## Crystals with the zinc-blende structure: density and lattice parameter a

Using VASP with RPBE, density and lattice parameter a were computed for 13 crystals with the zinc-blende structure, and these values make up the table below. The mean atomic mass is not a calculated result: it follows directly from the formula.

```
crystal,density (g/cm³),a (Å),mean atomic mass (u)
AlP,2.27,5.54,28.98
BeS,2.30,4.92,20.54
AlAs,3.52,5.77,50.95
GaP,3.91,5.55,50.35
BeSe,4.09,5.23,43.99
BeTe,4.85,5.72,68.31
BAs,5.00,4.85,42.87
InAs,5.14,6.26,94.87
CdTe,5.25,6.72,120.00
CuI,5.31,6.20,95.22
CuO,5.48,4.59,39.77
HfN,10.63,4.94,96.25
AuW,12.59,5.86,190.41
```

As a rule, though not without exceptions, a higher mean atomic mass goes together with a larger lattice parameter a in this table. Against the tendency, HfN combines a higher mean atomic mass than AlAs (96.25 u against 50.95 u) with a lattice parameter a that is smaller (4.94 Å against 5.77 Å).